The density of states near the Fermi level, volume per atom and density of 13 crystals that contain nitrogen were obtained from rVV10 calculations performed with VASP and are collected in the table. The mean atomic mass was determined from the formula of each crystal, not from the calculations.

<table>
<tr><th>crystal</th><th>structure</th><th>mean atomic mass (u)</th><th>DOS within 0.2 eV of the Fermi level (states/eV per atom)</th><th>volume per atom (Å³)</th><th>density (g/cm³)</th></tr>
<tr><td>Ta2NbVN4</td><td>Pmm2</td><td>70.22</td><td>0.07</td><td>10.7</td><td>10.9</td></tr>
<tr><td>ScBN2</td><td>C2/m</td><td>20.95</td><td>0.13</td><td>9.5</td><td>3.7</td></tr>
<tr><td>Ga2IN</td><td>P-6m2</td><td>70.09</td><td>0.19</td><td>22.7</td><td>5.1</td></tr>
<tr><td>ZrTaNb2N4</td><td>P3m1</td><td>64.25</td><td>0.23</td><td>11.4</td><td>9.3</td></tr>
<tr><td>HfIn3N4</td><td>Pm-3m</td><td>72.37</td><td>0.28</td><td>13.4</td><td>9.0</td></tr>
<tr><td>ZrNb2VN4</td><td>P3m1</td><td>48.00</td><td>0.30</td><td>10.9</td><td>7.3</td></tr>
<tr><td>ZrHfNb2N4</td><td>P3m1</td><td>63.94</td><td>0.31</td><td>11.7</td><td>9.1</td></tr>
<tr><td>ZrNb2WN4</td><td>P3m1</td><td>64.61</td><td>0.43</td><td>11.3</td><td>9.5</td></tr>
<tr><td>TaNb2CN2</td><td>P-6m2</td><td>67.80</td><td>0.43</td><td>11.4</td><td>9.9</td></tr>
<tr><td>TaNbN</td><td>P3m1</td><td>95.95</td><td>0.45</td><td>14.1</td><td>11.3</td></tr>
<tr><td>ReBrN</td><td>P-6m2</td><td>93.37</td><td>0.65</td><td>15.0</td><td>10.4</td></tr>
<tr><td>TcBrN</td><td>P-6m2</td><td>63.64</td><td>0.82</td><td>14.9</td><td>7.1</td></tr>
<tr><td>OsBrN</td><td>P-6m2</td><td>94.71</td><td>0.88</td><td>15.5</td><td>10.2</td></tr>
</table>

A tendency is observed for the density to be higher where the mean atomic mass is higher. Not every pair fits. For Ga2IN the mean atomic mass is 70.09 u and the density is 5.1 g/cm³. For ZrHfNb2N4 they are 63.94 u and 9.1 g/cm³. The density of Ga2IN is lower, although its mean atomic mass is higher.

The lower density of Ga2IN compared with ZrHfNb2N4 is obtained despite its heavier atoms. The reason is the volume per atom, which is 22.7 Å³ for Ga2IN and 11.7 Å³ for ZrHfNb2N4. Density being mean atomic mass over volume per atom, the difference in volume decides the result. The mean atomic mass of Ta2NbVN4, 70.22 u, is close to that of Ga2IN, 70.09 u. The density, however, is 10.9 g/cm³ for Ta2NbVN4 and 5.1 g/cm³ for Ga2IN.